Each row of the table is one of 6 crystals of space group I4_1/amd, and the columns give the density, effective electron mass and minimum direct gap. These numbers were not measured but calculated, with LDA in GPAW.

| crystal | density (g/cm³) | electron mass (mₑ) | minimum direct gap (eV) |
|---|---|---|---|
| TiO2 | 4.0 | 0.5 | 2.44 |
| LiInO2 | 6.1 | 0.3 | 2.84 |
| LuVO4 | 6.6 | 1.0 | 2.95 |
| LuPO4 | 6.7 | 0.5 | 6.12 |
| LuNbO4 | 6.9 | 0.9 | 4.06 |
| LuAsO4 | 7.1 | 0.4 | 3.79 |

The density spans a range from 4.0 g/cm³ for TiO2 up to 7.1 g/cm³ for LuAsO4. These are the lowest and highest values in the table. The density and the minimum direct gap tend to go together here. In most cases, a crystal whose density is higher also has a minimum direct gap that is larger, although there can be exceptions.

LuAsO4 does not follow this pattern. Its density of 7.1 g/cm³ is higher than the 6.7 g/cm³ of LuPO4, yet its minimum direct gap, 3.79 eV, is smaller than that of LuPO4 (6.12 eV). For LuVO4 the density is 6.6 g/cm³, and for LuPO4 it is 6.7 g/cm³, which is very close. The minimum direct gap of the two is not close at all: 2.95 eV compared with 6.12 eV.